### Calculated values: minimum direct gaps of crystals of two elements

For 16 crystals of two elements, the minimum direct gaps were computed with HSEsol using the unnamed code, and the results are given in the table. Structural relaxation preceded the calculations and was carried out with PBEsol. The chemical formula fixes the mean atomic mass, so this quantity requires no calculation.

\begin{tabular}{lrrr}
\hline
crystal & structure & mean atomic mass (u) & minimum direct gap (eV) \\
\hline
Si3N4 & P6\_3/m & 20.0 & 5.892 \\
Sc2O3 & Ia-3 & 27.6 & 5.651 \\
ZrO2 & Pbca & 41.1 & 5.409 \\
GeO2 & P3\_221 & 34.9 & 5.274 \\
Li2O & Pn-3m & 10.0 & 4.636 \\
TiO2 & I4\_1/amd & 26.6 & 3.947 \\
ZnO & rock salt & 40.7 & 3.843 \\
TiO2 & fluorite & 26.6 & 3.319 \\
RuO2 & fluorite & 44.4 & 2.996 \\
Si2C3 & R3m & 18.4 & 2.793 \\
In2O3 & R-3 & 55.5 & 2.639 \\
Si4Ge & R-3m & 37.0 & 1.955 \\
Sn3N4 & Fd-3m & 58.9 & 1.579 \\
Si5Ge7 & C2 & 54.1 & 1.128 \\
GaSb & zinc blende & 95.7 & 0.763 \\
InN & wurtzite & 64.4 & 0.652 \\
\hline
\end{tabular}

As a rule, though with some exceptions, the minimum direct gap is smaller for crystals whose mean atomic mass is higher. Compared with Si2C3, ZrO2 has a higher mean atomic mass (41.1 u versus 18.4 u) but a larger minimum direct gap (5.409 eV versus 2.793 eV), contrary to the general pattern. Separating the 9 crystals that contain oxygen from the rest gives mean minimum direct gap values of 4.190 eV and 2.109 eV respectively.